This table gives calculated density, maximum atomic spin moment, mean nearest-neighbour distance and formation energy for 6 crystals that contain bromine. The method is PBEsol, and the program is VASP 6.6.1.

| crystal | structure | density (g/cm³) | max. spin moment of an atom (μB) | mean nearest-neighbour distance (Å) | formation energy (eV/atom) |
|---|---|---|---|---|---|
| MnGaSe2Br | P2/m | 5.1 | 4.2 | 2.541 | -0.31 |
| K3Mo2Br10O | I4/mmm | 3.9 | 1.2 | 2.587 | -1.27 |
| MnSbS2Br | C2/m | 4.9 | 4.3 | 2.522 | -0.53 |
| InNiBr3 | Pnma | 5.6 | 1.3 | 2.626 | -0.58 |
| FeNiPBr | P3m1 | 6.6 | 0.3 | 2.320 | -0.22 |
| CrInBr3 | P2_1/c | 5.0 | 3.6 | 2.626 | -0.71 |

In general, the formation energy is higher where the density is higher, though not in every case. Compare InNiBr3 with MnGaSe2Br: a higher density for InNiBr3 (5.6 g/cm³ against 5.1 g/cm³) comes with a lower formation energy (-0.58 eV/atom against -0.31 eV/atom). Of all entries, FeNiPBr shows the highest density and K3Mo2Br10O the lowest density.